The table lists the elastic constant C44, Poisson's ratio and density of 8 crystals that contain hafnium, calculated with PBE+D3(BJ) in the unnamed plane-wave code.

| crystal | C44 (GPa) | Poisson's ratio | density (g/cm³) |
|---|---|---|---|
| HfTiS4 (P-3m1) | 15 | 0.20 | 4.912 |
| Zr3HfP4I4 (P3m1) | 14 | 0.20 | 5.706 |
| HfSnSe2S2 (P3m1) | 9 | 0.24 | 6.053 |
| Hf2SeS3 (P3m1) | 12 | 0.21 | 6.605 |
| ZrHf3P4I4 (P3m1) | 14 | 0.20 | 6.646 |
| HfTiSe4 (P-3m1) | 18 | 0.20 | 6.707 |
| Zr2Hf3Se10 (P-3m1) | 15 | 0.20 | 6.861 |
| HfSeS (P-3m1) | 13 | 0.21 | 6.985 |

At 6.985 g/cm³, HfSeS showed the highest density of the table. HfTiS4 showed the lowest density, at 4.912 g/cm³. No clear relation between density and elastic constant C44 was seen in this table. Averaged over the 5 crystals that contain selenium, the density was 6.642 g/cm³. For the remaining crystals the mean was 5.755 g/cm³.

It was not shown by calculations of this kind that all of these crystals can be made, and some exist only on paper.